For 8 films with (010) faces, the table gives the surface energy, mean nearest-neighbour distance and work function, as calculated with PBE in VASP.

\begin{tabular}{lrrrrr}
\hline
crystal & crystal structure & film & surface energy (J/m²) & mean nearest-neighbour distance (Å) & work function (eV) \\
\hline
Nb2CS(010) & Imm2 & 9.5 Å & 2.25 & 2.28 & 4.471 \\
ZrHfO4(010) & Cmmm & 3.5 Å & 1.84 & 2.06 & 5.702 \\
NbW2(010) & Fmmm & 11.4 Å & 2.92 & 2.74 & 4.642 \\
InSe(010) & Pnnm & 16.7 Å & 0.58 & 2.71 & 4.401 \\
Al3SbAs2(010) & Imm2 & 6.3 Å & 0.71 & 2.51 & 4.876 \\
TiMo2(010) & Fmmm & 6.9 Å & 2.47 & 2.69 & 4.636 \\
Sr2CuO3(010) & Immm & 4.0 Å & 0.88 & 2.09 & 3.482 \\
Sc5InN6(010) & C2/m & 4.8 Å & 2.95 & 2.22 & 3.466 \\
\hline
\end{tabular}

The largest mean nearest-neighbour distance belongs to NbW2(010), at 2.74 Å. The smallest belongs to ZrHfO4(010), at 2.06 Å. In this table, mean nearest-neighbour distance and work function show no clear relation.